The table below lists the elastic constant C13 and Debye temperature of 12 crystals that contain arsenic, as I calculated them with PET-MAD-S 1.6 in UPET.

```
crystal             C13 (GPa)  elastic Debye temperature (K)
B4Sb2AsP (P3m1)          33.1                            578
Ga5BAs2N4 (P3m1)         78.5                            499
Al7As5P2 (R3m)           34.3                            415
Al4As3P (R3m)            34.4                            410
Al3In2As2P3 (R3m)        35.1                            353
Ga2InAsP2 (I-4m2)        50.2                            334
AlAs (NiAs type)         58.1                            316
GaInAs2 (P3m1)           27.9                            272
In5As2P3 (R3m)           36.1                            258
Al3In3Sb5As (P3m1)       28.0                            234
In5Sb4As (I-4m2)         36.4                            205
Ga2InBi2As (I-4m2)       32.7                            197
```

I see no clear relation between the Debye temperature and the elastic constant C13 in this table. No crystal here has a Debye temperature above that of B4Sb2AsP (578 K) or below that of Ga2InBi2As (197 K).